Maximum atomic spin moment, volume per atom and degree of spin polarisation near the Fermi level across crystals that contain manganese

Here are 12 crystals that contain manganese, each with its maximum atomic spin moment, volume per atom and degree of spin polarisation near the Fermi level. The numbers come from calculations with LDA, run in VASP 6.6.1.

```
crystal     structure  max. spin moment of an atom (μB)  volume per atom (Å³)  degree of spin polarisation (%)
TaMnAlPt        F-43m                             0.253                  14.1                             11.4
MnW3             R-3m                             1.159                  14.4                             26.9
VMnS4            Cmmm                             1.235                  15.6                             13.9
MnCrGe2       Heusler                             1.413                  12.2                             22.4
MnFeGe       P6_3/mmc                             2.012                  11.4                              3.6
Sr2MnCoO6      P4/mmm                             2.194                  10.4                             16.6
MnGa           P4/mmm                             2.206                  12.2                             30.4
VMnO4            Cmmm                             2.312                   9.1                             36.7
MnFeNiPt         Cmmm                             2.392                  11.6                              4.5
Mn2Co4GeSb       R-3m                             3.049                  11.8                             24.9
MnAgPtGe        F-43m                             3.547                  14.8                              5.3
Mn2AuPd       Heusler                             3.639                  14.5                             56.5
```

In this table, the maximum atomic spin moment and the volume per atom show no clear relation.